We start from a table of 12 point defects in crystals that contain indium. The columns give the change in volume per atom and maximum gap near the Fermi level, which were obtained from r2SCAN calculations run in the unnamed plane-wave code.

```
crystal      crystal structure                      defect  change in volume (%)  max. gap near the Fermi level (eV)
GaInO3                P6_3/mmc  Se-doped, cell of 30 atoms                 5.503                                 1.5
In2S3                     R-3c                       25% Y                 3.688                                 1.7
In2Si2O7                  C2/m                    12.5% Nb                 3.466                                 3.3
AlInB2P4                  Amm2  Sn-doped, cell of 32 atoms                 1.491                                 0.5
InSb               zinc blende  Se-doped, cell of 32 atoms                 1.041                                 0.6
Al3In3Sb5As               Pmm2  Sn-doped, cell of 24 atoms                 1.012                                 0.2
InAs               zinc blende  Se-doped, cell of 32 atoms                 0.927                                 0.6
In4AsP3                  P-43m  Si-doped, cell of 32 atoms                 0.431                                 0.7
Al2In2As3P                Fmm2                      10% Hg                -0.138                                 1.2
Sc3AlInN5                   Cm   O-doped, cell of 30 atoms                -0.169                                 1.4
InAg2BSe4                  I-4  Ga-doped, cell of 32 atoms                -1.633                                 1.0
ScInN2                    P3m1                    16.7% Ti                -1.929                                 1.9
```

There is no obvious tendency linking maximum gap near the Fermi level and change in volume per atom among these crystals.